Calculations with PET-OMat-S in UPET 0.3.1 gave the substitution energy and distance to the site's neighbours shown here. The table contains 9 aluminium-doped crystals.

| crystal | crystal structure | defect | substitution energy (eV) | mean distance to neighbours (Å) |
|---|---|---|---|---|
| Si3GeO8 | Cmmm | Al-doped, cell of 24 atoms | 0.945 | 1.88 |
| Ga2In3N5 | Cm | Al-doped, cell of 30 atoms | -2.857 | 1.93 |
| MgZnO2 | R-3m | Al-doped, cell of 32 atoms | -1.687 | 1.98 |
| SiC | zinc blende | Al-doped, cell of 32 atoms | 1.413 | 2.00 |
| Si4SnC5 | R3m | Al-doped, cell of 40 atoms | 0.957 | 2.01 |
| MoSn3S8 | R-3m | Al-doped, cell of 24 atoms | -1.213 | 2.46 |
| BaSi2 | P4_332 | Al-doped, cell of 48 atoms | -0.005 | 2.53 |
| W3MoSi8 | Pmmm | Al-doped, cell of 24 atoms | 0.179 | 2.65 |
| SnBiSbTe4 | – | Al-doped, sheet, cell of 28 atoms | 0.192 | 2.95 |

Al-doped SiC has the highest substitution energy, with 1.413 eV. Al-doped Ga2In3N5 has the lowest, with -2.857 eV. No clear link between the substitution energy and the distance to the site's neighbours appears in these data. Among the crystals, 5 contain silicon. Their mean substitution energy is 0.698 eV, against -1.391 eV for the rest. Defect energies are given for neutral defects. The reference for exchanged atoms is the pure elements.